The elastic constant C12, formation energy and elastic constant C44 of the 6 crystals that contain aluminium in the following table are calculated values, obtained with PBEsol as implemented in VASP.

| crystal | structure | C12 (GPa) | formation energy (eV/atom) | C44 (GPa) |
|---|---|---|---|---|
| BaMgAl3 | I-4m2 | 28 | -0.2006 | 46 |
| VAlC2 | R-3m | 133 | -0.0336 | 131 |
| LiAlC2O6 | R-3 | 44 | -2.0441 | 24 |
| CaAl2S4 | spinel | 73 | -1.2946 | 32 |
| Y2AlInN4 | P-4m2 | 144 | -1.0497 | 44 |
| SrAl2H2 | P-3m1 | 29 | -0.3290 | 45 |

At one end of the range stands VAlC2, whose formation energy of -0.0336 eV/atom is the highest in the table, and at the other end LiAlC2O6, with -2.0441 eV/atom. Every crystal holds the same place whether the table is ordered by elastic constant C44 or by formation energy.